## Calculated electron affinity, band gap and ionisation energy for films that contain lutetium

The table below lists the electron affinity, band gap and ionisation energy of 7 films that contain lutetium, all calculated with PBEsol in SIESTA 5.4.2. Before these calculations, the structures were relaxed with a different method, r2SCAN.

```
crystal	crystal structure	film	electron affinity (eV)	band gap (eV)	ionisation energy (eV)
LaLuO3(11-20)	P3m1	7.5 Å	0.9	3.158	4.036
LaLuY2O6(010)	Cm	3.6 Å	1.4	2.960	4.402
LuVO4(001)	I4_1/a	5.5 Å	4.3	2.951	7.270
Lu4S5O(100)	C2	19.6 Å	3.1	2.305	5.369
CsLuS2(11-20)	R-3m	6.0 Å	1.8	1.715	3.533
Lu2Se3(010)	Immm	11.0 Å	4.0	1.458	5.483
LuZnCuAs2(11-20)	P3m1	4.0 Å	3.2	1.293	4.521
```

Crystals with a higher ionisation energy mostly have a larger electron affinity as well. The tendency does not hold everywhere. Compare LaLuO3(11-20) and CsLuS2(11-20): the ionisation energy is 4.036 eV for LaLuO3(11-20) and 3.533 eV for CsLuS2(11-20), while the electron affinity is 0.9 eV for LaLuO3(11-20) and 1.8 eV for CsLuS2(11-20), so the electron affinity of LaLuO3(11-20) is smaller. Of the crystals in the table, LuVO4(001) has the highest ionisation energy, at 7.270 eV, and CsLuS2(11-20) has the lowest ionisation energy, at 3.533 eV.